For 7 point defects in crystals that contain molybdenum, the maximum gap near the Fermi level and distance to the site's neighbours given below were obtained from rVV10 calculations performed with the unnamed code.

| crystal | crystal structure | defect | max. gap near the Fermi level (eV) | mean distance to neighbours (Å) |
|---|---|---|---|---|
| WMoO6 | Pm | V-doped, cell of 32 atoms | 1.07 | 1.861 |
| MoO3 | Pnma | 12.5% Zr | 0.82 | 2.087 |
| W2Mo2TeS7 | Cm | P-doped, cell of 24 atoms | 0.57 | 2.452 |
| Mo2SBr2 | Cmcm | Cl-doped, cell of 30 atoms | 0.96 | 2.566 |
| WMoS4 | P-6m2 | As-doped, cell of 24 atoms | 0.38 | 2.570 |
| MoSe2 | P6_3/mmc | Cu-doped, cell of 24 atoms | 0.27 | 2.577 |
| MoS2 | R3m | 5.56% As | 0.68 | 2.577 |

Among the crystals considered, V-doped WMoO6 has the largest maximum gap near the Fermi level (1.07 eV) and Cu-doped MoSe2 the smallest (0.27 eV). As a rule, though not without exceptions, crystals whose distance to the site's neighbours is larger have a smaller maximum gap near the Fermi level. An exception is MoS2 with 5.56% As: its distance to the site's neighbours (2.577 Å) is larger than that of As-doped WMoS4 (2.570 Å), yet its maximum gap near the Fermi level (0.68 eV) is larger than that of As-doped WMoS4 (0.38 eV).